We tabulate the effective electron mass, shear modulus, lattice parameter a and effective hole mass for 6 crystals of space group P-43m that contain carbon. Every entry was calculated. The method is GFN1-xTB, and the program is tblite.

```
crystal  electron mass (mₑ)  shear modulus (GPa)   a (Å)  hole mass (mₑ)
Si3C5                 0.625               171.98  4.2585           0.857
SiC7                  0.507               282.57  3.8187           0.586
GeC7                  0.569               280.68  3.8500           0.467
Ge3C5                 0.765               142.41  4.3595           0.578
SiGe3C4               0.518               116.12  4.5874           0.655
Si3PbC4               0.547               110.97  4.6320           1.267
```

The order by lattice parameter a is the order by shear modulus turned around. Every crystal fits this. Si3PbC4 has the largest lattice parameter a in the table, at 4.6320 Å. SiC7 has the smallest, at 3.8187 Å.